For 10 crystals of three elements, the minimum direct gap, elastic constant C12 and elastic constant C44 were calculated with PBEsol, using VASP. The results are given in the table below.

| crystal | structure | minimum direct gap (eV) | C12 (GPa) | C44 (GPa) |
|---|---|---|---|---|
| K2BaS2 | P-3m1 | 2.814 | 20.9 | 17 |
| ZnBeS2 | R3m | 3.203 | 54.0 | 40 |
| LuBrO | P4/nmm | 4.290 | 36.5 | 8 |
| AlAgTe2 | I-42d | 1.096 | 42.2 | 24 |
| In4AsP3 | P3m1 | 0.272 | 46.9 | 25 |
| CdCO3 | R-3c | 3.694 | 99.3 | 35 |
| Al5InN6 | P4/mmm | 3.427 | 36.2 | 231 |
| KNaI2 | R-3m | 3.683 | 8.6 | 11 |
| AlIn4P5 | R3m | 0.891 | 47.2 | 30 |
| LuScO3 | P-3m1 | 4.044 | 173.8 | 98 |

The elastic constant C12 does not follow the minimum direct gap in any clear way across this set. The minimum direct gap ranges from 0.272 eV for In4AsP3 to 4.290 eV for LuBrO. Of the crystals in the table, 3 contain oxygen. Their mean minimum direct gap is 4.009 eV, while the remaining crystals average 2.198 eV.